Using FLEUR MaX-R8.1 with LDA, we calculated the density of states near the Fermi level and Fermi velocity of 13 crystals of space group P6/mmm. Here are the numbers. Before these calculations, all structures were relaxed with r2SCAN.

| crystal | DOS within 0.2 eV of the Fermi level (states/eV per atom) | mean Fermi velocity (×10⁵ m/s) |
|---|---|---|
| HfBe2 | 0.56 | 4.8 |
| BaGa2 | 0.66 | 3.1 |
| LaAu2 | 0.79 | 4.5 |
| Ti | 1.04 | 2.2 |
| HfC2 | 0.28 | 8.8 |
| LuB2 | 0.30 | 6.8 |
| ThCu2 | 0.75 | 4.0 |
| CaSi2 | 0.51 | 6.8 |
| LaCu2 | 0.63 | 5.3 |
| HfP2 | 0.62 | 7.2 |
| YGa2 | 0.40 | 6.5 |
| LaAg2 | 0.83 | 4.3 |
| CaHg2 | 0.51 | 5.9 |

The highest density of states near the Fermi level in the table belongs to Ti (1.04 states/eV per atom), and the lowest to HfC2 (0.28 states/eV per atom). Crystals with a higher Fermi velocity tend to have a lower density of states near the Fermi level, though not in every case. One exception is HfP2 compared with YGa2: HfP2 has the higher Fermi velocity of the two (7.2 ×10⁵ m/s against 6.5 ×10⁵ m/s), yet its density of states near the Fermi level is higher (0.62 states/eV per atom against 0.40 states/eV per atom).